Results for crystals that contain gallium: volume per atom, minimum direct gap and effective electron mass

Calculations with LDA in VASP gave the volume per atom, minimum direct gap and effective electron mass shown below for 11 crystals that contain gallium. Unlike the other columns, the mean atomic mass is fixed by the formula alone. With LDA, volumes usually come out slightly below measured values, which makes densities slightly too high.

| crystal | structure | volume per atom (Å³) | minimum direct gap (eV) | electron mass (mₑ) | mean atomic mass (u) |
|---|---|---|---|---|---|
| AlGa3O6 | R-3 | 9.2 | 3.84 | 0.3 | 33.21 |
| GaAuC2O6 | R-3 | 10.3 | 1.38 | 0.8 | 38.67 |
| InGaZnO4 | R3m | 11.4 | 1.29 | 0.2 | 44.85 |
| AlGa3P4 | P-43m | 19.8 | 1.47 | 0.3 | 45.01 |
| La2AlGaO6 | R-3 | 11.0 | 4.30 | 1.2 | 47.05 |
| GaP | R-3m | 19.7 | 1.16 | 0.3 | 50.35 |
| GaAl3As4 | P-43m | 22.4 | 1.24 | 0.1 | 56.29 |
| LuGaIn2O6 | R3 | 11.7 | 2.49 | 0.3 | 57.03 |
| Al2GaInSe6 | Cm | 26.6 | 1.25 | 0.2 | 71.23 |
| GaInSe3 | Cm | 23.6 | 0.57 | 0.2 | 84.29 |
| GaIn3Se3S | P3m1 | 26.2 | 0.41 | 0.1 | 85.39 |

The extremes of volume per atom are 26.6 Å³ for Al2GaInSe6 and 9.2 Å³ for AlGa3O6. Sorting by mean atomic mass shows a tendency: a higher mean atomic mass is usually paired with a larger volume per atom. LuGaIn2O6 departs from the tendency relative to AlGa3P4: a higher mean atomic mass (57.03 u against 45.01 u) with a smaller volume per atom (11.7 Å³ against 19.8 Å³). With a mean atomic mass of 44.85 u for InGaZnO4 and 45.01 u for AlGa3P4, the two are almost equal in mean atomic mass. Their volume per atom, at 11.4 Å³ and 19.8 Å³, is not. Mean volume per atom: 10.7 Å³ for the 5 crystals that contain oxygen, 23.1 Å³ for the rest.